Calculations with MACE-MPA-0 in MACE 0.3.16 provided the formation energy and bulk modulus of the 8 crystals of four elements in the table.

```
crystal,formation energy (eV/atom),bulk modulus (GPa)
FeCo2Ni2Pd3 (Pm),0.02,174.98
RuMoSi2Ge2 (Amm2),-0.22,158.25
TaW2CN2 (P3m1),-0.34,315.53
Ti5NiPd2Si8 (Pm),-0.53,123.20
Ca2Ag2SbAs (Pmm2),-0.65,40.37
TiNbCr2N2 (P4mm),-0.96,247.23
ZrHf3C3N (Pmmm),-1.23,289.78
Ca2Mg2CdO5 (Immm),-2.54,123.43
```

Sorting the crystals by formation energy does not produce any clear ordering in bulk modulus. The mean bulk modulus is 284.18 GPa over the 3 entries that contain nitrogen and 124.05 GPa over all other entries.